Computed minimum direct gap and mean nearest-neighbour distance for films that contain aluminium

We calculate minimum direct gap and mean nearest-neighbour distance for 8 films that contain aluminium with PBEsol, running VASP, and list the results below.

| crystal | crystal structure | film | minimum direct gap (eV) | mean nearest-neighbour distance (Å) |
|---|---|---|---|---|
| Al2GaInSb4(11-20) | R3m | 11.0 Å | 0.67 | 2.67 |
| Al4SbAs2P(010) | Cm | 10.2 Å | 0.83 | 2.42 |
| InAlN2(110) | I-42d | 8.3 Å | 0.99 | 1.92 |
| AlSb(11-20) | wurtzite | 8.7 Å | 1.22 | 2.65 |
| GaAlAs2(11-20) | – | 8 Å, As at the surface | 1.43 | 2.44 |
| Al3Ga2AsP4(010) | Cm | 3.9 Å | 2.12 | 2.30 |
| AlGaO3(10-11) | R-3 | 16.1 Å | 2.74 | 1.85 |
| Al2O3(100) | C2/m | 17.2 Å | 4.56 | 1.79 |

Among these crystals, Al2O3(100) shows the largest minimum direct gap (4.56 eV), while Al2GaInSb4(11-20) shows the smallest (0.67 eV). The table shows the minimum direct gap mostly running against the mean nearest-neighbour distance: larger mean nearest-neighbour distance, smaller minimum direct gap. Compare AlSb(11-20) with Al4SbAs2P(010): the mean nearest-neighbour distance of AlSb(11-20) is larger (2.65 Å against 2.42 Å), and still its minimum direct gap is larger, at 1.22 eV against 0.83 eV. Among these crystals, 3 contain antimony. Their minimum direct gap averages 0.91 eV, while the rest average 2.37 eV.